## Crystals that contain nickel, net spin moments per atom

Calculated values, LAK in VASP 6.6.1: net spin moments per atom for 9 crystals that contain nickel, one row per crystal. The crystal structures had been relaxed with PBEsol before these calculations. The mean atomic mass is not a result of the calculations. It follows from the formula.

| crystal | structure | mean atomic mass (u) | net moment per atom (μB) |
|---|---|---|---|
| MnAl2Ni3 | P4/mmm | 47.5 | 0.87 |
| Ba2NiMoO6 | Fm-3m | 52.5 | 0.20 |
| Fe3Co2Ni3 | Pm | 57.7 | 1.77 |
| FeCo2Ni5 | Pm | 58.4 | 1.27 |
| MnFeNiPd | Pmmm | 69.0 | 1.99 |
| MnFeNiPt | R3m | 91.1 | 1.90 |
| Fe2NiPt | P4/mmm | 91.4 | 1.77 |
| MnFe2Ni5Pt4 | Pmmm | 103.4 | 1.36 |
| CoNi3Pt8 | Pm-3m | 149.6 | 0.84 |

In these crystals the net spin moment per atom and the mean atomic mass look unrelated.